### Crystals that contain oxygen: density and band gap

Below are density and band gap for 10 crystals that contain oxygen. All values come from PBEsol calculations run in the unnamed code.

```
crystal   structure  density (g/cm³)  band gap (eV)
SiO2       P4_2/nmc             2.92           5.03
BAsO4           I-4             3.59           4.60
CrO2      CdI2 type             4.05           0.00
BaTiB2O6        R-3             4.23           2.61
LiNbO3         R-3c             4.64           2.56
InMoSbO6   P2_12_12             5.75           2.43
CuO2       fluorite             5.90           0.00
PbO2           Pnma             9.89           0.00
IrO2         rutile            11.81           0.00
Ta2SeO       P4/mmm            12.67           0.00
```

A higher density tends to come with a smaller band gap. The trend does not always hold. InMoSbO6 has a higher density than CrO2 (5.75 g/cm³ against 4.05 g/cm³), yet its band gap is larger: 2.43 eV compared with 0.00 eV.